Films with (11-20) faces: surface energy, density of states near the Fermi level and mean nearest-neighbour distance

We list 12 films with (11-20) faces in the table below. Each row shows the surface energy, density of states near the Fermi level and mean nearest-neighbour distance of one crystal. These values were computed with PBE in Quantum ESPRESSO 7.5.

```
crystal         crystal structure   film  surface energy (J/m²)  DOS within 0.2 eV of the Fermi level (states/eV per atom)  mean nearest-neighbour distance (Å)
B4AsPN2(11-20)                R3m  4.5 Å                    0.4                                                        0.2                                1.624
HfTaO4(11-20)                R-3m  5.3 Å                    1.2                                                        0.2                                2.072
VB2(11-20)                 P6/mmm  6.0 Å                    3.2                                                        0.3                                1.894
HfMoN2(11-20)               P-6m2  8.9 Å                    2.0                                                        0.5                                2.123
ZrTiN2(11-20)               P-6m2  9.2 Å                    2.4                                                        0.5                                2.097
PdPtSbI(11-20)               P3m1  4.2 Å                    0.3                                                        0.6                                2.670
ZrHf3N4(11-20)               R-3m  4.8 Å                    2.7                                                        0.7                                2.197
TiMoN2(11-20)               P-6m2  5.7 Å                    2.6                                                        0.7                                2.047
MoP(11-20)                WC type  9.7 Å                    2.4                                                        0.9                                2.426
Co2Pd(11-20)            CdI2 type  6.6 Å                    1.8                                                        1.1                                2.422
CoPd(11-20)                  R-3m  8.0 Å                    1.7                                                        1.2                                2.511
CuRh(11-20)               WC type  5.3 Å                    2.0                                                        1.3                                2.550
```

In most cases, the crystal with the higher density of states near the Fermi level also has the larger mean nearest-neighbour distance. Co2Pd(11-20) and PdPtSbI(11-20) go against this tendency. The density of states near the Fermi level of Co2Pd(11-20) is higher, at 1.1 states/eV per atom against 0.6 states/eV per atom. Yet its mean nearest-neighbour distance is smaller, at 2.422 Å against 2.670 Å. The mean nearest-neighbour distance ranges from 1.624 Å for B4AsPN2(11-20) to 2.670 Å for PdPtSbI(11-20).